Density and volume per atom of crystals of space group P3m1

The following table gives density and volume per atom for 8 crystals of space group P3m1, as calculated by UPET at the PET-OMat-S level. Mean atomic masses are obtained from the formulas and are independent of the calculations.

| crystal | density (g/cm³) | mean atomic mass (u) | volume per atom (Å³) |
|---|---|---|---|
| Hg3TeSeS | 7.38 | 140.1 | 31.52 |
| HgCdSe2 | 6.43 | 117.7 | 30.38 |
| CuAgRu | 10.43 | 90.8 | 14.46 |
| MgHg2S3 | 5.64 | 86.9 | 25.62 |
| Cd4TeS3 | 4.90 | 84.2 | 28.50 |
| V3Ga2WC2 | 8.38 | 62.5 | 12.39 |
| TiNb2Mo3N6 | 8.08 | 50.5 | 10.37 |
| LaScO3 | 5.43 | 46.4 | 14.18 |

Mean atomic mass and volume per atom tend to rise together across the table. One exception: mean atomic mass is 90.8 u for CuAgRu and 84.2 u for Cd4TeS3, while volume per atom is 14.46 Å³ for CuAgRu and 28.50 Å³ for Cd4TeS3, so the volume per atom of CuAgRu is smaller despite its higher mean atomic mass.